What follows is a table of 7 crystals that contain germanium together with their maximum atomic spin moments. The values are not measured but calculated, using r2SCAN+rVV10 as implemented in the unnamed plane-wave code. The geometries on which these values rest were obtained earlier by relaxation with PBE. The mean atomic mass in the table is not a result of the calculations but follows directly from the chemical formula. Calculations of this kind do not show whether all of these crystals can actually be made, and some of them exist only on paper.

| crystal | structure | max. spin moment of an atom (μB) | mean atomic mass (u) |
|---|---|---|---|
| Ti3Co3SiGe2 | P-6 | 0.69 | 54.86 |
| Ti3Co3SiGe2 | P-62c | 0.69 | 54.86 |
| Co2CuGe2 | Pmma | 0.83 | 65.33 |
| Co3PtSi2Ge2 | Amm2 | 0.94 | 71.66 |
| Ru4SiGe | P-6m2 | 1.06 | 84.17 |
| Co3Ge2 | P-6m2 | 1.40 | 64.41 |
| CdNi3Ge4O8 | Pm | 1.62 | 44.19 |

No clear connection between the maximum atomic spin moment and the mean atomic mass can be made out in this table. Averaged over the 4 crystals that contain silicon, the maximum atomic spin moment comes to 0.84 μB, compared with 1.28 μB for the remainder.